Calculations with WC in FLEUR MaX-R8.1 were carried out for 17 crystals of space group I4mm, and the resulting densities of states near the Fermi level are tabulated below. The calculations were performed on structures previously relaxed with PBE. Unlike the other columns, the mean atomic mass is obtained from the formula alone and was not calculated.

```
crystal     mean atomic mass (u)  DOS within 0.2 eV of the Fermi level (states/eV per atom)
Pt6GeSb                   170.61                                                      0.679
SrAgSi3                    55.95                                                      0.234
WSiGe                      94.85                                                      0.180
Nb2VSi5Ge                  49.98                                                      0.352
CoNiRuSi6                  43.02                                                      0.396
InBiSeO2                   86.95                                                      0.181
NiIrRuSi6                  57.83                                                      0.413
Hf2TiNb2N5                 66.07                                                      0.366
Hf2Nb2MoN5                 70.88                                                      0.412
Al3NiRu                    48.14                                                      0.319
MoSiGe                     65.55                                                      0.142
Al2NiAgRu                  64.32                                                      0.500
Al2NiCuRu                  55.45                                                      0.533
Al2NiIrRu                  81.19                                                      0.976
Al2CoNiRu                  54.53                                                      0.757
Pt6SbP                    165.40                                                      0.417
InBiTeO2                   96.68                                                      0.201
```

The density of states near the Fermi level ranges from 0.142 states/eV per atom for MoSiGe to 0.976 states/eV per atom for Al2NiIrRu. No clear relation between the density of states near the Fermi level and the mean atomic mass can be seen in this table. A similar density of states near the Fermi level does not guarantee a similar mean atomic mass. For Hf2Nb2MoN5 and Pt6SbP, the density of states near the Fermi level is 0.412 states/eV per atom and 0.417 states/eV per atom, but the mean atomic mass is 70.88 u and 165.40 u. The calculations do not decide whether all the crystals can be made, and some of them have not been made at all.